For each of 14 crystals of space group R3m, the elastic constant C13, density, elastic constant C11 and Young's modulus were calculated with MACE-MPA-0 using MACE 0.3.16 and are given in the table below.

| crystal | C13 (GPa) | density (g/cm³) | C11 (GPa) | Young's modulus (GPa) |
|---|---|---|---|---|
| Zr2Hf2C3N | 146 | 9.694 | 522 | 456.65 |
| YScIn2N4 | 83 | 6.606 | 298 | 233.64 |
| TiVSiC | 113 | 4.650 | 277 | 187.55 |
| Al2In3P5 | 47 | 3.806 | 136 | 90.92 |
| Al3NiAg | 69 | 5.353 | 133 | 85.67 |
| Zn6CdTe5Se2 | 26 | 5.325 | 76 | 50.43 |
| CdPbSeS | 36 | 7.097 | 74 | 48.35 |
| Zn3Cd2Te3Se2 | 26 | 5.347 | 70 | 45.84 |
| Ge4Te3S | 26 | 5.489 | 67 | 40.40 |
| Mn4Te2SeS | 23 | 4.244 | 60 | 38.96 |
| Ge4TeSe3 | 25 | 5.428 | 71 | 38.92 |
| MgGeSeC | 25 | 3.850 | 110 | 37.26 |
| AlInBi2 | 25 | 6.425 | 49 | 28.58 |
| LiGaTe2 | 16 | 4.519 | 42 | 27.25 |

Crystals with a higher elastic constant C11 mostly have a higher Young's modulus as well. One exception is MgGeSeC against Zn3Cd2Te3Se2: MgGeSeC has the higher elastic constant C11 (110 GPa against 70 GPa), yet its Young's modulus is lower (37.26 GPa against 45.84 GPa).